# Crystals that contain palladium compared by formation energy, Poisson's ratio and mean nearest-neighbour distance

The table lists the formation energy, Poisson's ratio and mean nearest-neighbour distance of 6 crystals that contain palladium, calculated with r2SCAN in VASP.

| crystal | structure | formation energy (eV/atom) | Poisson's ratio | mean nearest-neighbour distance (Å) |
|---|---|---|---|---|
| PdGe | NiAs type | −0.328 | 0.402 | 2.5656 |
| HgPd | P4/mmm | −0.197 | 0.384 | 2.8728 |
| InPd | CsCl type | −0.557 | 0.383 | 2.8345 |
| Al2Pd | antifluorite | −0.641 | 0.357 | 2.5548 |
| NiPd2Sn | P4/mmm | −0.337 | 0.325 | 2.7667 |
| ZrPdSi | Pnma | −1.050 | 0.260 | 2.5779 |

- HgPd has the highest formation energy in the table, −0.197 eV/atom. ZrPdSi has the lowest formation energy, −1.050 eV/atom.
- As a tendency, the formation energy is higher where the Poisson's ratio is higher.
- The tendency does not hold for PdGe against HgPd. With a Poisson's ratio of 0.402 against 0.384, PdGe still has a formation energy of −0.328 eV/atom, which is lower than the −0.197 eV/atom of HgPd.
- A near-equal Poisson's ratio (0.384 against 0.383) does not give HgPd and InPd a similar formation energy. It is −0.197 eV/atom for HgPd and −0.557 eV/atom for InPd.